We calculated the elastic constant C11, transverse speed of sound and minimum direct gap of 13 crystals of two elements with HSE06, using the unnamed plane-wave code. The results are listed below.

| crystal | C11 (GPa) | transverse speed of sound (km/s) | minimum direct gap (eV) |
|---|---|---|---|
| Au3N (ReO3 type) | 189 | 1.5 | 1.8 |
| Rb2O (antifluorite) | 62 | 1.5 | 3.3 |
| La2Se3 (P-3m1) | 80 | 1.7 | 2.6 |
| MgTe (R3m) | 56 | 1.9 | 3.3 |
| GeO2 (I-42d) | 66 | 2.4 | 6.0 |
| K2O (antifluorite) | 68 | 2.4 | 3.6 |
| Cu3N (ReO3 type) | 242 | 2.6 | 1.7 |
| ZnO (wurtzite) | 212 | 2.9 | 2.5 |
| SiO2 (I-42d) | 94 | 3.9 | 7.6 |
| NbO2 (I4_1/a) | 430 | 4.1 | 1.6 |
| Mg2C (antifluorite) | 301 | 5.9 | 2.3 |
| CO2 (I-42d) | 343 | 6.6 | 10.4 |
| Be2C (antifluorite) | 612 | 10.0 | 5.2 |

The elastic constant C11 ranges from 56 GPa for MgTe to 612 GPa for Be2C. Compared pair by pair, the crystal whose elastic constant C11 is higher usually has the higher transverse speed of sound too. The tendency does not hold for Au3N and GeO2. Although Au3N has a higher elastic constant C11 (189 GPa against 66 GPa), its transverse speed of sound of 1.5 km/s is lower than the 2.4 km/s of GeO2. The mean elastic constant C11 is 419 GPa among the 3 crystals that contain carbon and 150 GPa among the rest.